Below are 10 crystals of space group P1. Their band gap and formation energy come from calculations with r2SCAN, run in VASP. The mean atomic mass follows from the formula alone. No calculation of the crystal is needed for it.

```
crystal       mean atomic mass (u)  band gap (eV)  formation energy (eV/atom)
Si3GeN4O2                     24.5          4.862                     −1.5779
Ti5V3O16                      27.0          0.408                     −3.0882
ScTa2AlO8                     46.8          3.595                     −3.3180
Ta3VO10                       53.8          2.302                     −2.9334
Al2Ga4As3P3                   54.2          1.701                     −0.5373
ZrW3O8                        64.2          0.000                     −2.2189
Nb2AsP                        72.9          0.000                     −0.9450
Si3Ge2Sn3                     73.2          0.000                      0.2879
AlIn5SbAs3N2                  81.3          0.000                     −0.2042
CaCuAuSn2                    107.6          0.000                     −0.4161
```

Compare the columns for mean atomic mass and band gap. Where the mean atomic mass is higher, the band gap is mostly smaller. The tendency does not hold everywhere. Take Ta3VO10 and Ti5V3O16. The mean atomic mass of Ta3VO10 is 53.8 u and that of Ti5V3O16 is 27.0 u, so Ta3VO10 has the higher mean atomic mass. Even so, the band gap of Ta3VO10 is larger than that of Ti5V3O16, 2.302 eV compared with 0.408 eV.